**The minimum direct gap, elastic constant C33, elastic constant C13 and elastic constant C44 of crystals that contain silicon from calculation**

Collected below are the minimum direct gap, elastic constant C33, elastic constant C13 and elastic constant C44 of 11 crystals that contain silicon, obtained from PBEsol calculations carried out with GPAW 26.7.0.

| crystal | structure | minimum direct gap (eV) | C33 (GPa) | C13 (GPa) | C44 (GPa) |
|---|---|---|---|---|---|
| ScTaSi2O8 | I-4m2 | 3.926 | 492.06 | 152.5 | 108.3 |
| TiSiC2 | R3m | 1.362 | 371.59 | 102.7 | 23.8 |
| SiGe | P6_3/mmc | 0.623 | 177.35 | 33.8 | 46.6 |
| Si9Sn | I-4 | 1.086 | 143.48 | 58.4 | 67.1 |
| SiSn | P-3m1 | 0.183 | 119.67 | 38.4 | 22.6 |
| Si2Sn | I-4m2 | 0.255 | 113.45 | 49.4 | 53.0 |
| Si3GeSn2 | I-4m2 | 0.209 | 109.55 | 46.8 | 52.2 |
| SiSe2 | P3_221 | 1.591 | 96.29 | 9.3 | 19.1 |
| MgSiP2 | I-42d | 1.145 | 78.48 | 65.1 | 49.5 |
| Na2CdSiS4 | I-42m | 2.401 | 67.62 | 30.2 | 1.3 |
| SrSiAs2 | I-42d | 0.806 | 46.56 | 31.4 | 17.8 |

Where the elastic constant C44 is higher, the elastic constant C13 is usually higher too. A comparison of Si2Sn with TiSiC2 runs the other way. With 53.0 GPa against 23.8 GPa, the elastic constant C44 of Si2Sn is higher, while its elastic constant C13, 49.4 GPa against 102.7 GPa, is lower. Of the crystals listed, ScTaSi2O8 has the highest elastic constant C44, at 108.3 GPa, and Na2CdSiS4 the lowest, at 1.3 GPa.